**Point defects in crystals that contain barium: gap between filled and empty levels and change in volume per atom**

This table holds 7 point defects in crystals that contain barium. The gap between filled and empty levels and change in volume per atom shown for each were calculated with HISS in the unnamed plane-wave code.

| crystal | crystal structure | defect | gap between filled and empty levels (eV) | change in volume (%) |
|---|---|---|---|---|
| Ba2CuO2F | R-3m | Mg-doped, cell of 42 atoms | 0.71 | 0.8 |
| BaLaAlS4 | P2_1/m | Gd-doped, cell of 28 atoms | 3.05 | −0.7 |
| Ba2LaTaO6 | R-3 | P-doped, cell of 30 atoms | 1.20 | 4.0 |
| Ba2LaRuO6 | P-1 | N-doped, cell of 40 atoms | 2.70 | 0.5 |
| BaSi2 | Pnma | Mg-doped, cell of 24 atoms | 0.92 | 0.8 |
| BaWO4 | I4_1/a | S-doped, cell of 24 atoms | 5.32 | 5.0 |
| BaO | NiAs type | Rb-doped, cell of 36 atoms | 0.00 | 0.3 |

Among these crystals, knowing the change in volume per atom tells me little about the gap between filled and empty levels. The gap between filled and empty levels ranges from 0.00 eV for Rb-doped BaO up to 5.32 eV for S-doped BaWO4.